**Table of Young's modulus, formation energy and elastic constant C33 for crystals that contain carbon**

Calculated values of Young's modulus, formation energy and elastic constant C33 are tabulated for 9 crystals that contain carbon. The method is PET-OMAD-S and the program UPET 0.3.1.

| crystal | structure | Young's modulus (GPa) | formation energy (eV/atom) | C33 (GPa) |
|---|---|---|---|---|
| Hf3CN2 | P-3m1 | 405.84 | −1.6885 | 424.88 |
| Hf3TiCN3 | P4mm | 404.66 | −1.7236 | 532.96 |
| Si4GeC5 | P3m1 | 392.50 | −0.1319 | 497.14 |
| Zr3VC2N2 | R3m | 370.15 | −1.2743 | 396.64 |
| ZrNb2CN2 | P3m1 | 338.36 | −1.2090 | 381.94 |
| HfVWC2 | R3m | 314.45 | −0.4690 | 420.98 |
| SrZrB4C4 | P4/m | 306.68 | −0.2852 | 206.27 |
| ScZnInC2 | P-4m2 | 124.68 | 0.5210 | 202.24 |
| GePb2C | R3m | 48.97 | 1.0337 | 90.26 |

The formation energy tends to fall as the Young's modulus rises. Si4GeC5 and ZrNb2CN2 go against this: Si4GeC5 has the higher Young's modulus (392.50 GPa against 338.36 GPa), yet its formation energy is higher (−0.1319 eV/atom against −1.2090 eV/atom). At 1.0337 eV/atom, the formation energy of GePb2C is the highest in the table. That of Hf3TiCN3, −1.7236 eV/atom, is the lowest.